Calculated densities of states near the Fermi level of crystals of three elements

The densities of states near the Fermi level given here for 10 crystals of three elements are calculated values, obtained with revPBE in SIESTA 5.4.2. The crystal structures had previously been relaxed with PBEsol. Unlike the other columns, the mean atomic mass is derived directly from the formula rather than calculated.

| crystal | DOS within 0.2 eV of the Fermi level (states/eV per atom) | mean atomic mass (u) |
|---|---|---|
| AlPtW6 (Pm-3) | 0.417 | 165.6 |
| In2SbP (P3m1) | 0.044 | 95.6 |
| V3Mn3Si2 (Pm) | 0.836 | 46.7 |
| HfNbSi2 (Pmmn) | 0.415 | 81.9 |
| CoCuO4 (Cmmm) | 0.709 | 31.1 |
| ZrHfC2 (R-3m) | 0.142 | 73.4 |
| Al3CoAg (P3m1) | 0.266 | 49.5 |
| CaTa2Pb2 (P4/nmm) | 1.369 | 163.3 |
| AgPtW6 (Pm-3) | 0.842 | 175.7 |
| ZrWTe8 (P422) | 0.273 | 129.6 |

Among the crystals listed, CaTa2Pb2 has the highest density of states near the Fermi level, at 1.369 states/eV per atom, and In2SbP the lowest, at 0.044 states/eV per atom. The density of states near the Fermi level and the mean atomic mass vary largely independently of each other in the table. Although the density of states near the Fermi level is almost equal for V3Mn3Si2 (0.836 states/eV per atom) and AgPtW6 (0.842 states/eV per atom), the mean atomic mass differs markedly, being 46.7 u and 175.7 u respectively.